Results for crystals of space group P4/mmm: density and mean nearest-neighbour distance

For 8 crystals of space group P4/mmm, the density and mean nearest-neighbour distance were calculated with SevenNet-l3i5, using SevenNet 0.13.0, and are collected in the table. Values of mean atomic mass are taken from the formula and were not calculated.

```
crystal	mean atomic mass (u)	density (g/cm³)	mean nearest-neighbour distance (Å)
Hf5Nb3C8	79.2	10.84	2.265
ZrTaPb2O6	78.3	9.07	2.216
AlCu2Rh	64.2	8.16	2.554
Cd4Te2SeS	102.0	6.60	2.874
La2CrFeO6	48.2	6.54	2.127
CsZr2InO6	52.6	5.87	2.250
Sr2TiSnO6	43.8	5.56	2.147
BaSiB12	21.1	3.29	1.898
```

Where the mean atomic mass is higher, the mean nearest-neighbour distance is usually larger too. An exception is seen for Hf5Nb3C8 and AlCu2Rh: Hf5Nb3C8 has the higher mean atomic mass of the two (79.2 u against 64.2 u), yet its mean nearest-neighbour distance is smaller (2.265 Å against 2.554 Å).

The synthesis of all of these crystals is not shown to be possible by such calculations. Some exist only on paper.